The table lists the defect formation energy and density of states near the Fermi level of 11 carbon vacancies in crystals that contain carbon, as calculated with PBE in GPAW.

| crystal | crystal structure | defect | defect formation energy (eV) | DOS within 0.4 eV of the Fermi level (states/eV per atom) |
|---|---|---|---|---|
| Si2GeSnC2 | P3m1 | C vacancy (next to 4 Si), cell of 23 atoms | -0.871 | 0.203 |
| ZrTa5C6 | P-3m1 | C vacancy (site 2 of 3), cell of 35 atoms | 0.237 | 0.296 |
| TiTa2C3 | P-3m1 | C vacancy (next to 6 Ta), cell of 23 atoms | 0.647 | 0.333 |
| TiTaC2 | P4/mmm | C vacancy (next to 4 Ta and 2 Ti), cell of 31 atoms | 0.686 | 0.287 |
| Hf2Ta3C5 | C2/m | C vacancy (site 1 of 3), cell of 29 atoms | 0.798 | 0.274 |
| ZrHfC2 | P4/mmm | C vacancy (next to 2 Hf and 4 Zr), cell of 31 atoms | 1.195 | 0.205 |
| Hf3TiC3N | R3m | C vacancy (site 2 of 3), cell of 31 atoms | 1.405 | 0.227 |
| ZrHf7C8 | P4/mmm | C vacancy (site 3 of 4), cell of 31 atoms | 1.409 | 0.191 |
| Hf2TiCN2 | P3m1 | C vacancy, cell of 23 atoms | 1.548 | 0.318 |
| Zr2Hf3C2N3 | Cm | C vacancy (next to 5 Hf and 1 Zr), cell of 29 atoms | 1.934 | 0.259 |
| Ta4C3 | R3m | C vacancy (site 1 of 3), cell of 27 atoms | 1.952 | 0.413 |

The density of states near the Fermi level is highest for the C vacancy in Ta4C3 and lowest for the C vacancy in ZrHf7C8, with values of 0.413 states/eV per atom and 0.191 states/eV per atom respectively. The density of states near the Fermi level and the defect formation energy do not appear to be related in any clear way here. Although the density of states near the Fermi level is almost equal for the C vacancy in Si2GeSnC2 (0.203 states/eV per atom) and the C vacancy in ZrHfC2 (0.205 states/eV per atom), the defect formation energy differs clearly, at -0.871 eV against 1.195 eV.